**Computed formation energy and band gap of crystals of three elements**

The table below covers 8 crystals of three elements. Its columns give the formation energy and band gap. None of these values was measured. They come from LDA calculations in CP2K 2026.2. Mean atomic mass comes straight from the chemical formula, not from the calculations.

| crystal | structure | formation energy (eV/atom) | mean atomic mass (u) | band gap (eV) |
|---|---|---|---|---|
| MoTeSe | Pm | −0.3618 | 100.84 | 0.000 |
| NiAg2Sn | Pm | 0.0706 | 98.29 | 0.000 |
| ZnTe2C | R3m | 0.7817 | 83.15 | 0.000 |
| Cs2HgF4 | I4/mmm | −2.3700 | 77.49 | 1.776 |
| Mg5Te4S | R3m | −0.9033 | 66.40 | 1.611 |
| GaAlAs2 | Pm | −0.4036 | 61.64 | 0.926 |
| SnSO | P2_13 | −0.9440 | 55.59 | 0.179 |
| TiGe2O6 | C222 | −2.2764 | 32.12 | 4.260 |

The formation energy and the band gap mostly move in opposite directions here. Where the formation energy is higher, the band gap is usually smaller. The tendency does not always hold. For Mg5Te4S the formation energy is −0.9033 eV/atom, for SnSO it is −0.9440 eV/atom. The band gap of Mg5Te4S is 1.611 eV, which is larger than the 0.179 eV of SnSO.